For 12 crystals with the Heusler structure, the table reports the density of states near the Fermi level and Fermi velocity. These are calculated values: VASP was used with r2SCAN throughout. The geometries were not relaxed with the method used for the values here, but with PBE. The column with the mean atomic mass is derived from the formula of each crystal rather than calculated.

| crystal | DOS within 0.2 eV of the Fermi level (states/eV per atom) | mean Fermi velocity (×10⁵ m/s) | mean atomic mass (u) |
|---|---|---|---|
| Al2AgPd | 0.2 | 13.170 | 67.1 |
| LiInAg2 | 0.3 | 12.794 | 84.4 |
| Mg2ZnPd | 0.3 | 11.666 | 55.1 |
| LuInCu2 | 0.3 | 7.550 | 104.2 |
| TiTaRe2 | 0.5 | 6.553 | 150.3 |
| MnCd2Rh | 0.6 | 5.702 | 95.7 |
| Ca2LiMg | 1.0 | 4.880 | 27.9 |
| VNi2Sb | 0.8 | 2.456 | 72.5 |
| AlFe2W | 0.7 | 1.943 | 80.6 |
| Ba2NdIn | 2.0 | 1.181 | 133.4 |
| Ca2NdIn | 3.6 | 0.500 | 84.8 |
| Sr2NdIn | 3.9 | 0.457 | 108.6 |

Of all crystals in the table, Al2AgPd has the highest Fermi velocity (13.170 ×10⁵ m/s) and Sr2NdIn the lowest (0.457 ×10⁵ m/s). There is a tendency, with some exceptions, for the density of states near the Fermi level to be lower in crystals where the Fermi velocity is higher. Ca2LiMg and AlFe2W go against this tendency. The Fermi velocity of Ca2LiMg (4.880 ×10⁵ m/s) is higher than that of AlFe2W (1.943 ×10⁵ m/s), yet its density of states near the Fermi level (1.0 states/eV per atom) is higher than the density of states near the Fermi level of AlFe2W (0.7 states/eV per atom). Consider Ca2NdIn 0.500 ×10⁵ m/s, Sr2NdIn 0.457 ×10⁵ m/s, Ba2NdIn 1.181 ×10⁵ m/s. Here a single element moves down its group, yet the Fermi velocity follows no single direction. For the 3 crystals in the table that contain neodymium, the Fermi velocity averages 0.713 ×10⁵ m/s, while the remaining crystals average 7.413 ×10⁵ m/s.